### Calculated band gap, mean nearest-neighbour distance, formation energy and effective electron mass for crystals that contain gallium

Here are band gap, mean nearest-neighbour distance, formation energy and effective electron mass for 10 crystals that contain gallium. Every value was calculated with revPBE, using SIESTA.

| crystal | band gap (eV) | mean nearest-neighbour distance (Å) | formation energy (eV/atom) | electron mass (mₑ) |
|---|---|---|---|---|
| AlGa5As6 (Cm) | 0.3 | 2.5150 | −0.39 | 0.02 |
| YScGaN3 (I4mm) | 0.5 | 2.1685 | −1.17 | 0.16 |
| Sc4AlGaN6 (Cm) | 1.1 | 2.0122 | −1.48 | 0.57 |
| GaInO3 (R32) | 1.2 | 2.0804 | −1.48 | 0.15 |
| Al2GaInO6 (Pm) | 2.1 | 1.8998 | −2.08 | 0.28 |
| LuGa3O6 (R3) | 2.3 | 2.0026 | −2.04 | 0.25 |
| TaGaO4 (Cmc2_1) | 2.4 | 1.9165 | −2.23 | 0.74 |
| Sc2GaInO6 (Cm) | 2.5 | 1.9832 | −2.46 | 0.39 |
| ScAlGaInO6 (Cm) | 2.6 | 1.8993 | −2.33 | 0.33 |
| GaInP2N4O2 (P1) | 2.6 | 1.7049 | −0.57 | 0.43 |

The 7 crystals that contain oxygen have a mean band gap of 2.2 eV, the others one of 0.6 eV. In general, a larger band gap goes with a smaller mean nearest-neighbour distance in this table. Compare Sc2GaInO6 with Al2GaInO6: Sc2GaInO6 has the larger band gap, 2.5 eV against 2.1 eV, while its mean nearest-neighbour distance of 1.9832 Å is larger than the 1.8998 Å of Al2GaInO6.